### Minimum direct gaps computed for a set of crystals of space group Cmc2_1

The table lists 10 crystals of space group Cmc2_1 with their minimum direct gaps. We calculated these values with r2SCAN, using VASP. We used structures relaxed previously with PBEsol. The mean atomic mass follows from the composition. It is not an output of the calculations.

```
crystal    mean atomic mass (u)  minimum direct gap (eV)
AlB2N3                     15.1                     4.99
Na2GeO3                    27.8                     3.99
MgZn2O3                    33.8                     1.89
TaAlO4                     45.3                     3.64
ScTaO4                     48.3                     3.90
LaTaO4                     64.0                     3.93
Ag2GeS3                    64.1                     1.01
Hf2N2O                     80.2                     3.79
Cd3TeSe2                  103.8                     0.78
MgPb2Se2S                 104.8                     1.39
```

In most cases, the crystals with a higher mean atomic mass have a smaller minimum direct gap. An exception appears for LaTaO4 and MgZn2O3. Their mean atomic masses are 64.0 u and 33.8 u, so the mean atomic mass of LaTaO4 is higher. Their minimum direct gaps are 3.93 eV and 1.89 eV, so the minimum direct gap of LaTaO4 is larger.